## Table of calculated density, longitudinal speed of sound and mean nearest-neighbour distance: crystals that contain selenium

The table below lists the density, longitudinal speed of sound and mean nearest-neighbour distance of 11 crystals that contain selenium. All values were calculated with PBE in the unnamed code.

| crystal | density (g/cm³) | longitudinal speed of sound (km/s) | mean nearest-neighbour distance (Å) |
|---|---|---|---|
| GePb4Te2Se3 (Cm) | 7.40 | 2.5 | 2.9412 |
| Na3SbSe4 (I-43m) | 3.88 | 2.5 | 2.7392 |
| Cd2HgSe2S (I-4m2) | 5.92 | 3.4 | 2.6359 |
| ZnCd2HgSe4 (Cm) | 5.92 | 3.4 | 2.5852 |
| SnPb3Se2S2 (Pmmm) | 7.10 | 3.5 | 3.0249 |
| Cd6TeSe2S3 (Cm) | 5.07 | 3.6 | 2.6234 |
| Zn3Te2Se (P3m1) | 5.34 | 3.8 | 2.5769 |
| Sn2SeS3 (R-3m) | 4.50 | 3.9 | 2.6287 |
| MgCd2Se2S (I-4m2) | 4.42 | 3.9 | 2.5873 |
| AlInCu2Se4 (I-4) | 5.10 | 4.2 | 2.4655 |
| GaCuSeS (P-4) | 4.87 | 4.7 | 2.3556 |

The longitudinal speed of sound and the mean nearest-neighbour distance mostly move in opposite directions. A crystal with a higher longitudinal speed of sound usually has a smaller mean nearest-neighbour distance. Compare Sn2SeS3 and ZnCd2HgSe4: the longitudinal speed of sound is higher for Sn2SeS3 (3.9 km/s as opposed to 3.4 km/s), yet the mean nearest-neighbour distance of Sn2SeS3 is larger, at 2.6287 Å against 2.5852 Å. Compared with measurement, PBE generally overestimates volumes by a small amount and so underestimates densities.